### Computed values of density and mean nearest-neighbour distance in crystals of space group R-3m

This table covers 12 crystals of space group R-3m. For each crystal it gives density and mean nearest-neighbour distance. The values come from PBEsol calculations run in VASP.

| crystal | density (g/cm³) | mean nearest-neighbour distance (Å) |
|---|---|---|
| BaMnF6 | 4.7 | 1.9333 |
| Ni2SeO | 7.8 | 2.1938 |
| HfNb3N4 | 10.0 | 2.1971 |
| Hf8B3NO4 | 13.0 | 2.2829 |
| VNi4Si10 | 4.7 | 2.3237 |
| CdFe2Co4Si | 8.7 | 2.3575 |
| CoNiGe4 | 7.6 | 2.4166 |
| Ca2HN | 2.5 | 2.4458 |
| Ru2SiGe | 9.7 | 2.5161 |
| CoPd | 10.8 | 2.6040 |
| Sc2AlGa3 | 5.3 | 2.7520 |
| ZnPb3S4 | 7.4 | 2.8071 |

The largest mean nearest-neighbour distance in the table is that of ZnPb3S4, 2.8071 Å. The smallest is that of BaMnF6, 1.9333 Å. In this table, the density and the mean nearest-neighbour distance show no clear relation.